**Mean nearest-neighbour distance and density across a set of crystals of two elements**

Using UPET 0.3.1 with PET-OMat-S, the mean nearest-neighbour distance and density were calculated for 10 crystals of two elements, and the results are collected in the table below. The mean atomic mass is included for comparison. It is found from the formula rather than from the calculations.

```
crystal	mean atomic mass (u)	mean nearest-neighbour distance (Å)	density (g/cm³)
Si3C (R3)	24.1	1.959	2.69
Al4Co (I4/mmm)	33.4	2.598	3.81
NiS (R3m)	45.4	2.253	5.47
SiGe2 (Cmcm)	57.8	2.412	4.26
HfAl3 (Cu3Au type)	64.9	2.891	6.30
PdGe (I-4m2)	89.5	2.595	8.50
DyAl (CsCl type)	94.7	3.112	6.78
ZrPt (CsCl type)	143.2	2.906	12.59
CuAu2 (P-3m1)	152.5	2.673	15.69
CuPt3 (Cmmm)	162.2	2.749	18.28
```

Looking at the mean nearest-neighbour distance, the two ends of the range are DyAl with 3.112 Å and Si3C with 1.959 Å. The mean nearest-neighbour distance and the mean atomic mass seem to follow each other: in most cases, a crystal with a larger mean nearest-neighbour distance also has a higher mean atomic mass. An exception is DyAl: its mean nearest-neighbour distance is larger than that of CuPt3 (3.112 Å against 2.749 Å), yet its mean atomic mass is lower (94.7 u against 162.2 u).